### Formation energy, density and mean nearest-neighbour distance in a set of crystals of space group R-3m that contain tantalum

For 10 crystals of space group R-3m that contain tantalum, the formation energy, density and mean nearest-neighbour distance were calculated with MACE-MPA-0, using MACE 0.3.16, and the results are collected in the following table.

```
crystal     formation energy (eV/atom)  density (g/cm³)  mean nearest-neighbour distance (Å)
TaVGe2                           0.046              9.4                                 2.52
Ta2Al3Co                        −0.414              9.4                                 2.59
TaVSi2                          −0.072              7.9                                 2.43
TaVC2                           −0.526             10.5                                 2.15
Ta2Co3Ag                         0.150             12.8                                 2.57
TaNbC2                          −0.594             10.9                                 2.24
Ta2Nb2MoC5                      −0.442             10.5                                 2.22
TiTa                             0.142             10.7                                 2.93
Ta6Cr7                          −0.072             12.5                                 2.58
Ta3CrN4                         −0.825             13.2                                 2.15
```

The highest density is found for Ta3CrN4 and the lowest for TaVSi2. For this set, the density and the formation energy appear to be unrelated. Along TaVC2 10.5 g/cm³, TaVSi2 7.9 g/cm³, TaVGe2 9.4 g/cm³, where one element descends its group, the density does not move steadily up or down.